## Elastic constant C12, formation energy and shear modulus computed for crystals that contain tin

For 8 crystals that contain tin, elastic constant C12, formation energy and shear modulus were calculated with MACE-MPA-0+D3(BJ) using MACE and are tabulated below.

| crystal | structure | C12 (GPa) | formation energy (eV/atom) | shear modulus (GPa) |
|---|---|---|---|---|
| HfZn2SnO6 | R3 | 112 | -2.3014 | 78.5 |
| BaSnO3 | cubic perovskite | 79 | -2.4619 | 87.5 |
| SnSe2 | CdI2 type | 31 | -0.4157 | 16.0 |
| MgSn3O4 | P4mm | 85 | -1.7176 | 18.2 |
| TiSnPb2O6 | P4/mmm | 118 | -2.0547 | 85.5 |
| Mg4SiSnO8 | F-43m | 122 | -2.7197 | 84.8 |
| SnSeS | P3m1 | 38 | -0.4699 | 19.5 |
| CaSn3Se3S | Pm-3m | 22 | -0.9146 | 21.1 |

The formation energy is highest for SnSe2 (-0.4157 eV/atom) and lowest for Mg4SiSnO8 (-2.7197 eV/atom). In most cases a crystal with a higher shear modulus has a lower formation energy.

BaSnO3 is an exception: its shear modulus is higher than that of Mg4SiSnO8 (87.5 GPa against 84.8 GPa), yet its formation energy is higher (-2.4619 eV/atom against -2.7197 eV/atom). Mean formation energy: -0.6001 eV/atom for the 3 crystals that contain selenium, -2.2511 eV/atom for the rest.